# Minimum direct gap and effective hole mass of crystals of three elements

This record gives calculated minimum direct gap and effective hole mass for 10 crystals of three elements. The calculations were run in VASP with r2SCAN. The crystal structures had been relaxed with PBE beforehand. Unlike the other columns, the mean atomic mass came directly from the composition.

```
crystal           mean atomic mass (u)  minimum direct gap (eV)  hole mass (mₑ)
AlInAs2 (R3m)                       73                     0.84           0.143
In2BrCl (P4/mmm)                    86                     1.45           0.303
Zn4CdSe5 (I-4m2)                    77                     1.46           0.269
Sc4AlN5 (R-3m)                      28                     1.75           0.402
Sc3InN4 (C2/m)                      38                     1.79           0.608
Mg4ZnSe5 (C2/m)                     56                     1.79           0.552
Zn4CdS5 (R3m)                       53                     2.01           0.586
Al4AsP3 (R3m)                       34                     2.62           0.361
Li2HCl (P4/mbm)                     13                     3.63           0.740
AlGaO3 (R3c)                        29                     4.42           1.500
```

A larger minimum direct gap mostly went together with a larger effective hole mass. Against the tendency, Al4AsP3 shows a larger minimum direct gap than Sc3InN4 (2.62 eV vs. 1.79 eV), while its effective hole mass is smaller (0.361 mₑ vs. 0.608 mₑ). The effective hole mass was largest for AlGaO3 (1.500 mₑ) and smallest for AlInAs2 (0.143 mₑ).